This table holds calculated densities of states near the Fermi level for 17 crystals of four elements. The method is PBE, and the program is VASP. The geometries come from an earlier relaxation with PBEsol. The mean atomic mass is derived from the formula alone.

```
crystal              mean atomic mass (u)  DOS within 0.2 eV of the Fermi level (states/eV per atom)
ZnAl4Ag2Pd (Amm2)                    61.9                                                       0.24
MgPbSeC (R3m)                        80.6                                                       0.24
Ru3Mo3SiGe2 (P-6)                    84.9                                                       1.04
Ca2NbFeO6 (P4/mmm)                   32.5                                                       0.29
Si2GeSnC2 (P3m1)                     45.3                                                       0.17
PtGe3TeSe3 (P4/mmm)                  97.2                                                       0.30
TiCdSeO2 (P4/mmm)                    54.2                                                       0.15
Hf2Nb2VC5 (R3m)                      65.4                                                       0.36
La2HfNiO6 (P4/mmm)                   61.1                                                       0.19
Al2NiCuPt (P3m1)                     74.3                                                       0.44
AuPb2SbTe5 (P3m1)                   152.3                                                       0.64
Li2NbBiSe6 (P4/m)                    79.0                                                       0.31
HgSnPb2Te4 (P4/mmm)                 155.5                                                       0.28
Sb2PClO (P4/nmm)                     65.2                                                       0.18
RuW3CN3 (P3m1)                       88.3                                                       0.61
CaYPS (P4/mmm)                       48.0                                                       0.03
LiYZn4Ge4 (P4mm)                     64.8                                                       0.20
```

As mean atomic mass rises, density of states near the Fermi level mostly rises too. Against this tendency, the mean atomic mass of Sb2PClO exceeds that of Ca2NbFeO6 (65.2 u against 32.5 u), while its density of states near the Fermi level is lower: 0.18 states/eV per atom against 0.29 states/eV per atom.

A further exception is HgSnPb2Te4 against Al2NiCuPt: its mean atomic mass is higher (155.5 u against 74.3 u), but its density of states near the Fermi level is lower (0.28 states/eV per atom against 0.44 states/eV per atom). Of all entries, Ru3Mo3SiGe2 has the highest density of states near the Fermi level (1.04 states/eV per atom) and CaYPS the lowest (0.03 states/eV per atom).